Results for crystals that contain magnesium: effective electron masses

The table gives effective electron masses for 6 crystals that contain magnesium, calculated with r2SCAN in GPAW 26.7.0. The structures had been relaxed beforehand with rev-vdW-DF2. Mean atomic mass is taken from the formula rather than calculated.

```
crystal          mean atomic mass (u)  electron mass (mₑ)
MgPbO2 (P4mm)                      66                0.41
MgSnO2 (P4mm)                      44                1.22
Mg2CdSnO4 (Pm)                     43                0.62
MgGe3O4 (Amm2)                     38                0.41
MgGeO2 (P4mm)                      32                0.59
MgGeO2 (P4/nmm)                    32                0.45
```

In this set, the mean atomic mass does not follow the effective electron mass in any clear way. Along MgGeO2 (P4mm) 0.59 mₑ, MgSnO2 1.22 mₑ, MgPbO2 0.41 mₑ only one element changes, moving down its group. The effective electron mass does not follow a single direction.